We ran PBEsol calculations in VASP 6.6.1 for 14 crystals of space group Amm2, and the table gives their formation energy and volume per atom. Mean atomic masses are listed for reference. They follow from the formula alone.

```
crystal      formation energy (eV/atom)  volume per atom (Å³)  mean atomic mass (u)
GaIn2W2C                           0.42                  17.2                 113.2
Ag4SiGeSb4                         0.26                  23.2                 101.9
In3BSb2As2                         0.16                  26.9                  93.6
Zn9Cd                              0.04                  14.8                  70.1
MgSb2                             −0.05                  25.7                  89.3
Au3Pd3Sn2                         −0.29                  17.0                 143.4
TiWMoSi3                          −0.38                  14.1                  68.7
Ni3Pt2RuSi3                       −0.63                  12.3                  83.5
Ca2GaGe                           −0.63                  24.7                  55.6
La3Ga2InPt3                       −1.01                  21.7                 139.6
KNbO3                             −2.65                  12.8                  36.0
Hf2SnPbO6                         −2.65                  13.8                  77.9
Hf2NbGeO8                         −2.82                  10.8                  54.2
ZrHfAl4O10                        −3.23                  11.1                  33.6
```

GaIn2W2C tops the table in formation energy with 0.42 eV/atom, while ZrHfAl4O10 comes last with −3.23 eV/atom. In most pairs, the crystal with the higher formation energy also has the larger volume per atom. The tendency does not hold for Zn9Cd and Ca2GaGe. The formation energy of Zn9Cd is higher, at 0.04 eV/atom against −0.63 eV/atom, but its volume per atom is smaller: 14.8 Å³ against 24.7 Å³. A mean formation energy of −2.84 eV/atom holds for the 4 crystals that contain oxygen, compared with −0.21 eV/atom for the others.